The table lists 7 films that contain bismuth with their density of states near the Fermi level and work function. We calculate all values with r2SCAN+rVV10 in VASP. PBE provides the relaxed structures. The calculations here start from them.

```
crystal         crystal structure                     film  DOS within 0.2 eV of the Fermi level (states/eV per atom)  work function (eV)
Pd2BiSb(11-20)              P-6m2                    8.4 Å                                                      0.451                 4.7
AuBiSb(111)                     –   8 Å, Sb at the surface                                                      0.501                 4.6
AgAuBi(111)                     –   8 Å, Ag at the surface                                                      0.437                 4.6
AuBi2(111)                      –   8 Å, Bi at the surface                                                      0.422                 4.1
Al5Bi2Sb3(100)                  –  14 Å, Bi at the surface                                                      0.404                 4.1
YBi(001)                rock salt                   15.8 Å                                                      0.088                 4.0
NaBi(101)                  P4/mmm                    8.5 Å                                                      0.356                 3.7
```

The table shows a trend. The work function is usually larger in crystals whose density of states near the Fermi level is higher. An exception is AuBiSb(111) against Pd2BiSb(11-20): AuBiSb(111) has the higher density of states near the Fermi level of the two (0.501 states/eV per atom against 0.451 states/eV per atom), yet its work function of 4.6 eV is smaller than that of Pd2BiSb(11-20) (4.7 eV). The work function ranges from 3.7 eV for NaBi(101) to 4.7 eV for Pd2BiSb(11-20). The 3 crystals that contain antimony have a mean work function of 4.5 eV. The others have a mean of 4.1 eV.